# Point defects in crystals that contain antimony, with distance to the site's neighbours and density of states near the Fermi level

For each of 12 point defects in crystals that contain antimony, distance to the site's neighbours and density of states near the Fermi level are given. These were obtained with r2SCAN, run in the unnamed code.

```
crystal,crystal structure,defect,mean distance to neighbours (Å),DOS within 0.4 eV of the Fermi level (states/eV per atom)
Cu3SbTe4,I-42m,"Ag-doped, cell of 32 atoms",2.7361,0.37
NiSb3,Im-3,25% Fe,2.5264,0.38
GaInSbN,R3m,"Si-doped, cell of 28 atoms",1.7470,0.18
Mg6CuSb,Amm2,2.08% In,3.1231,0.33
In2SbP,R3m,"Sn-doped, cell of 28 atoms",2.7491,0.14
In5Sb4P,R3m,"Sn-doped, cell of 30 atoms",2.7809,0.13
GaB2Sb2As,P3m1,"Si-doped, cell of 24 atoms",2.5246,0.15
Cu2Sb,P4/nmm,"Ge-doped, cell of 24 atoms",2.6522,0.29
CaZn2Sb2,P-3m1,"Al-doped, cell of 30 atoms",2.6993,0.12
Sb,R-3m,"Au-doped, cell of 32 atoms",2.9817,0.27
Ca3Au3Sb2P,P-6,8.33% S,3.0477,0.12
In3Sb2P,P3m1,12.5% Ge,2.6162,0.14
```

The 3 crystals that contain copper have a mean density of states near the Fermi level of 0.33 states/eV per atom, the others a mean of 0.18 states/eV per atom. No consistent trend links the density of states near the Fermi level to the distance to the site's neighbours across these crystals.